The values below were calculated, not measured. They cover band gaps for 9 crystals that contain oxygen and were obtained with AM05 in Quantum ESPRESSO. These calculations used structures relaxed previously with r2SCAN. Mean atomic masses were taken from the formulas and were not a result of the calculations.

| crystal | band gap (eV) | mean atomic mass (u) |
|---|---|---|
| YO (rock salt) | 0.000 | 52.5 |
| Hf2NbVO8 (I-4) | 0.000 | 52.4 |
| CaZn2O3 (P3m1) | 1.216 | 36.5 |
| CaAlSbO (P6_3mc) | 1.344 | 51.2 |
| BaSrTi2O6 (P4/mmm) | 1.796 | 41.7 |
| TiO2 (Pbcn) | 2.635 | 26.6 |
| Sr2ZrTiO6 (I4/m) | 2.659 | 41.0 |
| LaYAl2O6 (P4/mmm) | 3.088 | 37.8 |
| Si3Ge2O10 (Imm2) | 4.733 | 26.0 |

On the whole, a higher mean atomic mass went with a smaller band gap in this table. The comparison of BaSrTi2O6 with CaZn2O3 ran the other way. With 41.7 u against 36.5 u, BaSrTi2O6 had the higher mean atomic mass, yet its band gap of 1.796 eV was larger than the 1.216 eV of CaZn2O3.